# Nickel-doped crystals with their computed distance to the site's neighbours, change in volume per atom and substitution energy

We calculated the distance to the site's neighbours, change in volume per atom and substitution energy for 14 nickel-doped crystals using SevenNet-l3i5 in SevenNet, and the results are gathered in the table.

| crystal | crystal structure | defect | mean distance to neighbours (Å) | change in volume (%) | substitution energy (eV) |
|---|---|---|---|---|---|
| CdTe | zinc blende | Ni-doped, cell of 32 atoms | 2.508 | −2.6 | 1.258 |
| Al2Ir | P4/mmm | Ni-doped, cell of 24 atoms | 2.562 | −1.5 | 0.636 |
| PtSn2 | fluorite | Ni-doped, cell of 24 atoms | 2.757 | −1.3 | 0.825 |
| HfPtSi | Pnma | Ni-doped, cell of 24 atoms | 2.403 | −1.1 | 0.651 |
| W | bcc | Ni-doped, cell of 32 atoms | 2.725 | −0.6 | 0.782 |
| AlIr | CsCl type | Ni-doped, cell of 32 atoms | 2.576 | −0.5 | 0.470 |
| AlRu | CsCl type | Ni-doped, cell of 32 atoms | 2.616 | −0.4 | −0.226 |
| W2MoSi6 | C2/m | Ni-doped, cell of 45 atoms | 2.596 | −0.2 | 0.795 |
| TiTaSi4 | F222 | Ni-doped, cell of 36 atoms | 2.796 | −0.2 | 0.273 |
| TiCo2 | cubic Laves | Ni-doped, cell of 24 atoms | 2.352 | −0.2 | −0.043 |
| CuAu2 | P-3m1 | Ni-doped, cell of 27 atoms | 2.760 | −0.1 | 0.384 |
| MnGaCo2 | Heusler | Ni-doped, cell of 32 atoms | 2.504 | 0.3 | −0.012 |
| Co4Si3Ge | R3 | Ni-doped, cell of 32 atoms | 2.582 | 0.3 | 0.275 |
| Fe2As | P4/nmm | Ni-doped, cell of 24 atoms | 2.524 | 0.5 | 0.100 |

Crystals with a larger change in volume per atom tend to have a lower substitution energy, though the trend has exceptions. A case that breaks the pattern is Ni-doped Co4Si3Ge. Its change in volume per atom of 0.3 % is larger than the −0.4 % of Ni-doped AlRu, and yet its substitution energy, at 0.275 eV, is higher than the −0.226 eV of Ni-doped AlRu. The same kind of exception appears for Ni-doped W2MoSi6 and Ni-doped Al2Ir. The change in volume per atom of Ni-doped W2MoSi6 is larger (−0.2 % against −1.5 % for Ni-doped Al2Ir), and still its substitution energy is higher, with 0.795 eV compared with 0.636 eV.